A table of calculated transverse speed of sound, Young's modulus, elastic constant C44 and Poisson's ratio for crystals of space group P3m1

The table lists the transverse speed of sound, Young's modulus, elastic constant C44 and Poisson's ratio of 8 crystals of space group P3m1, calculated with PET-OMat-S in UPET.

```
crystal,transverse speed of sound (km/s),Young's modulus (GPa),C44 (GPa),Poisson's ratio
Cr2WMoN4,4.370,462,176,0.23
MnFeNi9Pt,2.976,230,75,0.30
Si4GeSn2C5,4.062,199,65,0.26
Ti2VSiC4,4.100,171,60,0.34
Cu3AgPt2,2.116,161,43,0.34
AgPd2Sn2,1.679,71,23,0.38
InNi3AuBi,1.402,66,19,0.40
MgPb2Se2S,1.939,65,35,0.28
```

In general, a higher Young's modulus went together with a higher elastic constant C44, although not in every case. Against this tendency, the Young's modulus of AgPd2Sn2 (71 GPa) exceeded that of MgPb2Se2S (65 GPa), while the elastic constant C44 of AgPd2Sn2, at 23 GPa, was lower than that of MgPb2Se2S, at 35 GPa. The extremes of the Young's modulus were 462 GPa for Cr2WMoN4 and 65 GPa for MgPb2Se2S.